### The volume per atom and density of crystals that contain ruthenium

For this part of the work we calculated the volume per atom and density of 12 crystals that contain ruthenium, using PBE as implemented in the unnamed plane-wave code, and the results are collected in the table below. We list the mean atomic mass only for reference, since it follows from the chemical formula and not from the calculations.

```
crystal      structure  volume per atom (Å³)  density (g/cm³)  mean atomic mass (u)
Co5RuSi6        P4/mmm                  11.2             6.99                  47.0
InRu3             R-3c                  15.9            10.94                 104.5
Hg2Ru2O7         Fd-3m                  12.4             8.68                  65.0
Al4Ru3          P4/mmm                  15.1             6.44                  58.7
RuSi6            P-62m                  15.8             4.06                  38.5
LiRu            P4/mmm                  13.6             6.61                  54.0
Ag2Ru     antifluorite                  19.9             8.82                 105.6
In4Ru           I4/mmm                  26.2             7.11                 112.1
NbRu3C           P-6m2                  14.0             9.67                  81.6
RuSn           WC type                  17.9            10.17                 109.9
Ru2Se           rutile                  17.8             8.73                  93.7
Ru3S        Cu3Au type                  13.7            10.16                  83.8
```

Of all the entries, InRu3 shows the highest density, namely 10.94 g/cm³, and RuSi6 the lowest, namely 4.06 g/cm³. On the whole, crystals with a higher density also tend to have a higher mean atomic mass, although the trend is not without exceptions. The comparison between Ru3S and In4Ru runs the other way. Although the density of Ru3S is higher, at 10.16 g/cm³ against 7.11 g/cm³, its mean atomic mass is lower, at 83.8 u against 112.1 u. The lower density of In4Ru compared with Ru3S comes despite its heavier atoms. The explanation lies in the volume per atom, which is 26.2 Å³ for In4Ru and 13.7 Å³ for Ru3S, and because density is mass over volume per atom, the extra room outweighs the extra mass. The mean atomic mass of Co5RuSi6 and of In4Ru differs clearly (47.0 u and 112.1 u) even though their density is nearly identical (6.99 g/cm³ and 7.11 g/cm³).

Since PBE typically overestimates volumes slightly, the densities it gives are slightly lower than measured.